Calculated distance to the site's neighbours, gap between filled and empty levels and change in volume per atom of point defects in crystals that contain oxygen

This table holds calculated values for 7 point defects in crystals that contain oxygen. It gives their distance to the site's neighbours, gap between filled and empty levels and change in volume per atom. PBEsol in VASP was used.

| crystal | crystal structure | defect | mean distance to neighbours (Å) | gap between filled and empty levels (eV) | change in volume (%) |
|---|---|---|---|---|---|
| Zn3CdO4 | Pm | Mg-doped, cell of 32 atoms | 1.9618 | 0.4 | 0.02 |
| In2O3 | R-3c | 16.7% N | 2.2300 | 0.1 | 1.64 |
| SrSnO3 | Imma | 8.33% Cl | 2.5049 | 0.0 | 9.20 |
| GeO2 | P4_2/mnm | Hf-doped, cell of 24 atoms | 2.0289 | 1.7 | 4.30 |
| MgZnO2 | P3m1 | Mn-doped, cell of 36 atoms | 2.0262 | 0.3 | 0.50 |
| AlGaO3 | Cm | 5.56% N | 1.9092 | 1.0 | 0.80 |
| MgZn5O6 | P31m | Cl-doped, cell of 36 atoms | 2.3968 | 0.0 | 3.81 |

Crystals with a larger gap between filled and empty levels mostly have a smaller distance to the site's neighbours. Hf-doped GeO2 is an exception. Its gap between filled and empty levels is larger than that of Mg-doped Zn3CdO4 (1.7 eV against 0.4 eV). But its distance to the site's neighbours is larger: 2.0289 Å against 1.9618 Å.